## Effective hole mass, volume per atom and effective electron mass computed for a set of crystals that contain oxygen

The table lists effective hole mass, volume per atom and effective electron mass for 13 crystals that contain oxygen, calculated with SCAN in VASP.

```
crystal	structure	hole mass (mₑ)	volume per atom (Å³)	electron mass (mₑ)
KNa3Te2O6	P-3	1.639	16.0	1.48
SrWO4	I4_1/a	2.475	14.6	3.02
LuScO3	R-3c	0.845	13.3	0.68
ZrO2	Pbcn	2.037	12.4	1.61
LaLuAl2O6	P-3m1	2.004	12.3	0.40
LuSc2AlO6	P-6m2	1.194	11.9	0.59
ScNbO4	Cmmm	2.023	11.8	0.87
Ca2GeO4	I4/mmm	1.282	11.7	0.43
LaAlO3	R-3c	1.630	10.8	0.72
ZrHf2TiO8	I-4	1.625	10.8	2.86
ZrHfTiGeO8	I-4	2.108	10.5	2.49
ScBO3	R-3c	1.728	10.0	1.45
SrTiAl2O6	P4/mmm	0.655	9.8	0.98
```

In volume per atom, the table spans from SrTiAl2O6, at 9.8 Å³, up to KNa3Te2O6, at 16.0 Å³. Within this set, there is no evident tendency linking effective hole mass with volume per atom.

The calculations describe the crystals as given, but they cannot show whether each one can be made, and some have so far existed only on paper.